Calculated formation energy and volume per atom of crystals of space group C222

The following 8 crystals of space group C222 are shown with formation energy and volume per atom. The calculations used PET-OMAD-S and were run in UPET.

```json
[
  {"crystal": "HfV2Si6", "formation energy (eV/atom)": -0.540, "volume per atom (Å³)": 13.615},
  {"crystal": "ZrTaMo2Si8", "formation energy (eV/atom)": -0.542, "volume per atom (Å³)": 14.205},
  {"crystal": "V2WGe6", "formation energy (eV/atom)": -0.179, "volume per atom (Å³)": 14.444},
  {"crystal": "Ga3Ge2BiSe8", "formation energy (eV/atom)": -0.249, "volume per atom (Å³)": 23.113},
  {"crystal": "CdHgAs2P2", "formation energy (eV/atom)": 0.004, "volume per atom (Å³)": 23.419},
  {"crystal": "Sc2In2GeSnSe8", "formation energy (eV/atom)": -0.782, "volume per atom (Å³)": 24.241},
  {"crystal": "Cd2TeSe", "formation energy (eV/atom)": -0.463, "volume per atom (Å³)": 31.050},
  {"crystal": "Mg2CdHg2Te5", "formation energy (eV/atom)": -0.450, "volume per atom (Å³)": 34.012}
]
```

The volume per atom does not follow the formation energy in any clear way. Averaged over the 3 crystals that contain cadmium, the volume per atom is 29.494 Å³. For the others it is 17.924 Å³.